### Crystals of four elements compared by formation energy and mean nearest-neighbour distance

Using r2SCAN in VASP, we computed the formation energy and mean nearest-neighbour distance of 7 crystals of four elements. The table summarizes what came out.

| crystal | formation energy (eV/atom) | mean nearest-neighbour distance (Å) |
|---|---|---|
| Ca2TiRuO6 (I4/m) | -2.729 | 2.043 |
| Mg3Sn2As2O2 (I4/mmm) | -0.985 | 2.440 |
| Sc2CuAgS4 (P222_1) | -1.318 | 2.402 |
| TiGeSn2O8 (Cmm2) | -2.222 | 1.946 |
| Ti6V3WSi6 (P312) | -0.755 | 2.525 |
| TiTaMo2Si4 (Pmm2) | -0.288 | 2.554 |
| HfTi2NbSi4 (Pmmm) | -0.450 | 2.619 |

The table shows a positive tendency between formation energy and mean nearest-neighbour distance. A higher formation energy mostly comes with a larger mean nearest-neighbour distance. TiGeSn2O8 and Ca2TiRuO6 go against this tendency. The formation energy of TiGeSn2O8 (-2.222 eV/atom) is higher than that of Ca2TiRuO6 (-2.729 eV/atom), yet its mean nearest-neighbour distance (1.946 Å) is smaller than the mean nearest-neighbour distance of Ca2TiRuO6 (2.043 Å). Averaged over the 3 crystals that contain silicon, the formation energy is -0.498 eV/atom, compared with -1.814 eV/atom for the remaining crystals.

Whether all of these crystals can be made is not something these calculations show, and a few exist only on paper.